## Data set: volume per atom, formation energy and net spin moment per atom outside the frozen 4f shells of crystals of three elements

Each row of the table corresponds to one of 7 crystals of three elements and gives its volume per atom, formation energy and net spin moment per atom outside the frozen 4f shells. The values were calculated with PBE using VASP 6.6.1.

```json
[
  {"crystal": "TbFeAg", "structure": "Pnma", "volume per atom (Å³)": 19.9, "formation energy (eV/atom)": 0.08, "net moment per atom, without frozen 4f (μB)": 0.637},
  {"crystal": "SmFe10Mo2", "structure": "Immm", "volume per atom (Å³)": 13.4, "formation energy (eV/atom)": 0.01, "net moment per atom, without frozen 4f (μB)": 1.406},
  {"crystal": "Er2Mn13Fe4", "structure": "R3m", "volume per atom (Å³)": 13.1, "formation energy (eV/atom)": 0.01, "net moment per atom, without frozen 4f (μB)": 0.184},
  {"crystal": "Dy3Mn2Ga3", "structure": "Cmcm", "volume per atom (Å³)": 20.9, "formation energy (eV/atom)": -0.39, "net moment per atom, without frozen 4f (μB)": 0.652},
  {"crystal": "Ho3Ga3Co", "structure": "Pnma", "volume per atom (Å³)": 20.8, "formation energy (eV/atom)": -0.51, "net moment per atom, without frozen 4f (μB)": 0.000},
  {"crystal": "TmGaNi", "structure": "Pnma", "volume per atom (Å³)": 17.4, "formation energy (eV/atom)": -0.66, "net moment per atom, without frozen 4f (μB)": 0.000},
  {"crystal": "Sm2NiSe4", "structure": "spinel", "volume per atom (Å³)": 27.5, "formation energy (eV/atom)": -1.48, "net moment per atom, without frozen 4f (μB)": 0.000}
]
```

In general, the formation energy follows the net spin moment per atom outside the frozen 4f shells: where the net spin moment per atom outside the frozen 4f shells is larger, the formation energy is usually higher too. An example that runs the other way is SmFe10Mo2, whose net spin moment per atom outside the frozen 4f shells of 1.406 μB is larger than the 0.637 μB of TbFeAg, while its formation energy, 0.01 eV/atom, is lower than the 0.08 eV/atom found for TbFeAg. Of all entries, TbFeAg has the highest formation energy, at 0.08 eV/atom, while Sm2NiSe4 has the lowest formation energy, at −1.48 eV/atom. For the 3 crystals that contain iron, the mean formation energy comes to 0.03 eV/atom, against −0.76 eV/atom for the other entries.

With PBE, calculated volumes are usually a little larger than the measured values, so the densities come out slightly low.